**Calculated density and Young's modulus for crystals of space group Pm-3m**

The density and Young's modulus given below for 19 crystals of space group Pm-3m come from calculations with PBE in VASP 6.6.1.

```
crystal	density (g/cm³)	Young's modulus (GPa)
Ti4CN3	5.24	489.9
V4CN3	6.08	435.6
Zr4CN3	7.03	392.3
Si3GeC4	4.77	378.7
Sc3InN4	5.31	317.0
LaB6	4.72	312.1
Ce3ZrO8	6.82	199.6
Sc3SnC	4.73	193.1
Sc3InC	4.59	192.5
Sc3CdC	4.51	122.4
Ca3SbN	3.67	114.8
Ge4Te3S	5.71	98.6
Sn4AsP3	5.91	94.1
Sn4As3P	6.35	88.2
MgZn3Se4	5.63	87.4
GePb3Se4	7.36	72.1
La3AlB	5.09	63.3
Te	6.46	32.6
Cs3KCl4	2.87	17.0
```

We see no clear connection between the density and the Young's modulus among these crystals. Averaged over the 5 crystals that contain nitrogen, the Young's modulus is 349.9 GPa, whereas the remaining crystals average 139.4 GPa.